In the following table, 9 crystals of space group P-6m2 are compared by their formation energy and maximum atomic spin moment, as calculated with PBEsol in Quantum ESPRESSO. Values of the mean atomic mass come from the chemical formula alone and are not outputs of the calculations.

\begin{tabular}{lrrr}
\hline
crystal & formation energy (eV/atom) & mean atomic mass (u) & max. spin moment of an atom (μB) \\
\hline
MnAlIn2O6 & -2.016 & 40.76 & 2.95 \\
Ta3Mn3Sn2 & 0.114 & 118.14 & 1.82 \\
CoNi2Cu & 0.022 & 59.97 & 1.78 \\
Mn2SiSn & -0.088 & 64.17 & 1.92 \\
Mn2CoNiSi2 & -0.487 & 47.28 & 2.08 \\
V3Mn3Sn2 & -0.010 & 69.38 & 1.52 \\
FeCN2 & 0.138 & 23.97 & 3.14 \\
CoRh & 0.074 & 80.92 & 1.89 \\
Ta4Cr3WN8 & -0.884 & 73.48 & 0.97 \\
\hline
\end{tabular}

Among these crystals, FeCN2 shows the largest maximum atomic spin moment (3.14 μB), while Ta4Cr3WN8 shows the smallest (0.97 μB). There is a general tendency for the maximum atomic spin moment to be smaller when the mean atomic mass is higher. Compared with V3Mn3Sn2, Ta3Mn3Sn2 has a higher mean atomic mass (118.14 u versus 69.38 u) but a larger maximum atomic spin moment (1.82 μB versus 1.52 μB), contrary to the general pattern.